### Crystals that contain oxygen: longitudinal speed of sound and Debye temperature

The following table gathers the longitudinal speed of sound and Debye temperature of 11 crystals that contain oxygen. All values come from calculations with MACE-MPA-0, carried out in MACE 0.3.16.

| crystal | structure | longitudinal speed of sound (km/s) | elastic Debye temperature (K) |
|---|---|---|---|
| MgO | wurtzite | 8.2 | 617 |
| ZnGa4CdO8 | F-43m | 6.2 | 466 |
| VWO5 | Pmn2_1 | 6.1 | 439 |
| Ca4AsPO | I4mm | 6.1 | 417 |
| CaY2CrO6 | R-3 | 5.8 | 399 |
| SrCaHf2O6 | Pmm2 | 5.6 | 400 |
| Ca2LiReO6 | Fm-3m | 5.5 | 421 |
| Ba2LaNbO6 | Fm-3m | 5.4 | 320 |
| ScIn3Cu4O8 | P2/m | 5.2 | 332 |
| LiInO | P4/mmm | 4.5 | 329 |
| La3InO | Pm-3m | 4.1 | 258 |

The Debye temperature is highest for MgO, where it reaches 617 K, and lowest for La3InO, where it comes to 258 K. The table suggests that the Debye temperature generally follows the longitudinal speed of sound: crystals whose longitudinal speed of sound is higher mostly have a Debye temperature that is higher too.

CaY2CrO6 is one case that doesn't fit. Its longitudinal speed of sound of 5.8 km/s is higher than the 5.5 km/s of Ca2LiReO6. Its Debye temperature of 399 K is lower than the 421 K of Ca2LiReO6. Averaging over the 3 crystals that contain indium, we obtain a Debye temperature of 306 K, whereas the rest of the table gives 435 K.